**Results for crystals of space group P-4m2: density and elastic constant C11**

For 8 crystals of space group P-4m2, the table gives the density and elastic constant C11, all calculated in VASP at the r2SCAN level.

```
crystal  density (g/cm³)  C11 (GPa)
Si2GeSn              4.3     146.35
B2AsN                4.8     460.33
Si3Pb                4.9     137.62
GaInAs2              5.4     119.79
In2SbAs              5.6      87.15
MgHgSe2              5.7      76.75
In2BiSb              6.3      68.29
AlInBi2              6.6      69.15
```

There is a general tendency here: the density is mostly lower where the elastic constant C11 is higher. Not every pair fits. The elastic constant C11 of B2AsN is higher than that of Si2GeSn (460.33 GPa against 146.35 GPa), and still the density of B2AsN is higher (4.8 g/cm³ against 4.3 g/cm³). Among these, AlInBi2 has the highest density (6.6 g/cm³) and Si2GeSn has the lowest density (4.3 g/cm³). On average, the density is 6.0 g/cm³ for the 4 crystals that contain indium and 4.9 g/cm³ for the rest.